This entry lists 10 crystals of two elements together with their maximum atomic spin moment, density and mean nearest-neighbour distance, which I obtained from LDA calculations in Quantum ESPRESSO 7.5.

```
crystal  structure  max. spin moment of an atom (μB)  density (g/cm³)  mean nearest-neighbour distance (Å)
MnBi     NiAs type                               3.2           10.564                                 2.77
MnS      rock salt                               3.2            5.237                                 2.40
FePt        P4/mmm                               2.7           16.137                                 2.62
Fe7Co        Im-3m                               2.3            8.880                                 2.39
CoPd        P4/mmm                               1.9           11.145                                 2.59
CrP      rock salt                               1.7            5.338                                 2.34
FeSn        P6/mmm                               1.5            8.815                                 2.59
MnS2          Pa-3                               1.0            5.039                                 2.24
NiCu     CsCl type                               0.1            9.731                                 2.38
VO2         rutile                               0.0            4.959                                 1.88
```

Crystals with a larger mean nearest-neighbour distance mostly have a larger maximum atomic spin moment as well, though not without exceptions. FeSn does not fit this: its mean nearest-neighbour distance is larger than that of Fe7Co (2.59 Å against 2.39 Å), yet its maximum atomic spin moment is smaller (1.5 μB against 2.3 μB). The 3 crystals that contain manganese have a mean maximum atomic spin moment of 2.5 μB, the others one of 1.5 μB.